For 17 crystals that contain calcium, the minimum direct gap, maximum zone-centre phonon frequency without LO shift, electronic permittivity and mean nearest-neighbour distance were calculated in VASP at the PBE level and are listed below.

| crystal | structure | minimum direct gap (eV) | max. phonon at Γ, no LO shift (cm⁻¹) | electronic relative permittivity | mean nearest-neighbour distance (Å) |
|---|---|---|---|---|---|
| CaHClO | P6_3mc | 5.277 | 3657 | 2.863 | 1.759 |
| BaCaF4 | P4/mmm | 6.496 | 351 | 2.323 | 2.495 |
| CaV2O6 | C2/m | 2.781 | 982 | 3.772 | 1.791 |
| CaC2 | I4/mmm | 2.389 | 1861 | 3.956 | 1.697 |
| Ca2Li2Mg2O5 | P-3m1 | 4.349 | 632 | 3.466 | 2.167 |
| Ca2ZrHfO6 | R3m | 3.734 | 832 | 4.285 | 2.096 |
| CaMoO4 | I4_1/a | 3.376 | 858 | 3.877 | 1.903 |
| CaZrAl2O6 | R32 | 3.680 | 758 | 4.524 | 1.951 |
| CsCaBr3 | cubic perovskite | 4.633 | 182 | 2.975 | 3.124 |
| BaCaYTaO6 | F-43m | 3.373 | 826 | 4.551 | 2.218 |
| CaF2 | Pmc2_1 | 6.642 | 391 | 2.240 | 2.284 |
| BaCaO2 | P4/mmm | 2.173 | 351 | 4.109 | 2.647 |
| CsCaCl3 | cubic perovskite | 5.551 | 239 | 2.701 | 2.959 |
| CaPtF6 | R-3 | 2.505 | 596 | 2.431 | 2.005 |
| CaMgHN | I4_1md | 1.675 | 1050 | 6.004 | 2.220 |
| SrCaTi2O6 | I4mm | 2.029 | 820 | 5.565 | 2.020 |
| CaCdF4 | P4/mmm | 4.237 | 381 | 2.506 | 2.383 |

As a general tendency, a higher maximum zone-centre phonon frequency without LO shift goes with a smaller mean nearest-neighbour distance in this table. One exception: CaMgHN has the higher maximum zone-centre phonon frequency without LO shift (1050 cm⁻¹ against 758 cm⁻¹ for CaZrAl2O6), yet its mean nearest-neighbour distance (2.220 Å) is larger than that of CaZrAl2O6 (1.951 Å). Maximum zone-centre phonon frequency without LO shift ranges from 182 cm⁻¹ for CsCaBr3 up to 3657 cm⁻¹ for CaHClO.